### Data for crystals of four elements: minimum direct gaps

The table below lists the minimum direct gaps of 11 crystals of four elements, as calculated with WC in Quantum ESPRESSO. The structures used here were obtained beforehand by relaxation with PBE+D3(BJ). The mean atomic mass is included for reference. It is obtained from the formula, not from the calculations.

| crystal | structure | minimum direct gap (eV) | mean atomic mass (u) |
|---|---|---|---|
| Bi2Sb2Te3Se3 | Cm | 0.2 | 128 |
| BiSbTe2S | R3m | 0.5 | 124 |
| Sc2Sb2Te3Se3 | Cm | 0.8 | 95 |
| HfTiN2Cl2 | Pmm2 | 0.9 | 54 |
| ZrTiN2Cl2 | Pmm2 | 1.0 | 40 |
| WMoSe3S | P3m1 | 1.0 | 91 |
| ScSbTe2S | R3m | 1.0 | 91 |
| TiSnN2Cl2 | Pmm2 | 1.4 | 44 |
| K2CaH2Cl2 | P4/mmm | 3.4 | 27 |
| K2CaH2I2 | P4/mmm | 3.4 | 53 |
| K2CaH2Br2 | P4/mmm | 3.4 | 40 |

A higher mean atomic mass tends to go with a smaller minimum direct gap in this table. An exception is found in K2CaH2I2 and ZrTiN2Cl2: K2CaH2I2 has the higher mean atomic mass of the two (53 u against 40 u), yet its minimum direct gap is larger than that of ZrTiN2Cl2 (3.4 eV against 1.0 eV). The 3 crystals that contain calcium have a mean minimum direct gap of 3.4 eV, the others one of 0.8 eV. For HfTiN2Cl2 and K2CaH2I2, the mean atomic mass is almost equal (54 u and 53 u), while the minimum direct gap is clearly not (0.9 eV and 3.4 eV).